Using VASP, the lattice parameter b and lattice parameter a were calculated at the PBE+U level for 7 crystals of space group Cmcm that contain tellurium, and the values are summarised in the following table. It should be borne in mind that some of these crystals are purely hypothetical, and calculations of this type do not reveal which of them can be made.

| crystal | b (Å) | a (Å) |
|---|---|---|
| BaGdCuTe3 | 14.97 | 4.468 |
| CsLi3Gd2Te5 | 16.55 | 4.550 |
| BaGdAgTe3 | 15.17 | 4.555 |
| RbGd2Au3Te5 | 17.53 | 4.555 |
| CsGdCdTe3 | 17.36 | 4.584 |
| RbGd2Ag3Te5 | 16.28 | 4.607 |
| CsGd2Ag3Te5 | 16.47 | 4.615 |

Within this set, the lattice parameter b does not vary with the lattice parameter a in any systematic way. Values of the lattice parameter b range from 14.97 Å for BaGdCuTe3 to 17.53 Å for RbGd2Au3Te5.